Below are the ionisation energy and minimum direct gap of 9 films with (010) faces that contain sulfur. These were computed, not measured. We used HSE06@PBE as run in GPAW. The geometries came from an earlier relaxation with r2SCAN.

| crystal | crystal structure | film | ionisation energy (eV) | minimum direct gap (eV) |
|---|---|---|---|---|
| BaCSNCl(010) | P2_1/m | 4.6 Å | 7.17 | 5.4 |
| CdBiS2Br(010) | C2/m | 4.0 Å | 6.97 | 3.3 |
| Cd4TeSeS2(010) | Cm | 4.3 Å | 6.46 | 3.1 |
| BiSI(010) | Pnma | 4.2 Å | 6.87 | 3.0 |
| Tl3AsSe2S(010) | Cm | 4.8 Å | 5.03 | 2.7 |
| Zn2BeTeS2(010) | Imm2 | 5.9 Å | 5.39 | 2.5 |
| MgPbS2(010) | Pmmn | 17.1 Å | 4.97 | 2.4 |
| Cd3SeS2(010) | Imm2 | 6.3 Å | 6.27 | 2.3 |
| ZnCdSeS(010) | Pmc2_1 | 21.1 Å | 6.26 | 2.1 |

We saw a tendency in the table. Where the minimum direct gap was larger, the ionisation energy was mostly higher too. An exception appeared with Tl3AsSe2S(010). Its minimum direct gap of 2.7 eV exceeded the 2.3 eV of Cd3SeS2(010). Its ionisation energy of 5.03 eV was nonetheless lower than that of Cd3SeS2(010), which was 6.27 eV.

MgPbS2(010) and ZnCdSeS(010) also broke the trend. The minimum direct gap of MgPbS2(010) was 2.4 eV, and that of ZnCdSeS(010) was 2.1 eV. So MgPbS2(010) had the larger minimum direct gap. Even so, its ionisation energy of 4.97 eV was lower than the 6.26 eV of ZnCdSeS(010). The largest minimum direct gap belonged to BaCSNCl(010). It came to 5.4 eV. The smallest belonged to ZnCdSeS(010), at 2.1 eV.